Listed here are 13 crystals that contain calcium together with their formation energy and Young's modulus, each calculated with LDA in VASP.

```
crystal              formation energy (eV/atom)  Young's modulus (GPa)
Na2Ca3Te4 (P-43m)                        -1.179                     14
CaLi2 (cubic Laves)                      -0.014                     21
CaCl2 (fluorite)                         -2.612                     46
BaCa2As2 (P-3m1)                         -1.210                     58
BaCaPt3O8 (R3m)                          -1.644                    103
Ca2ZrTiS2O4 (I4mm)                       -3.071                    118
Ca2Pt3O8 (R-3m)                          -1.748                    122
CaNbSO2 (P4/mmm)                         -2.547                    153
Ca2ZrSnO6 (P4/mmm)                       -3.012                    231
BaCaHf2O6 (P4/mmm)                       -3.718                    247
Ca2TiSnO6 (P4/mmm)                       -2.986                    255
Ca2TaAlO6 (P4/mmm)                       -3.418                    285
SrCaTi2O6 (Fm-3m)                        -3.560                    303
```

SrCaTi2O6 shows the highest Young's modulus, 303 GPa, whereas Na2Ca3Te4 shows the lowest, 14 GPa. There is a general tendency for the formation energy to be lower in crystals whose Young's modulus is higher.

BaCaPt3O8 and CaCl2 run against this tendency. BaCaPt3O8 has the higher Young's modulus of the two (103 GPa against 46 GPa), yet its formation energy is higher (-1.644 eV/atom against -2.612 eV/atom). The mean Young's modulus is 202 GPa among the 9 crystals that contain oxygen and 35 GPa among those that do not.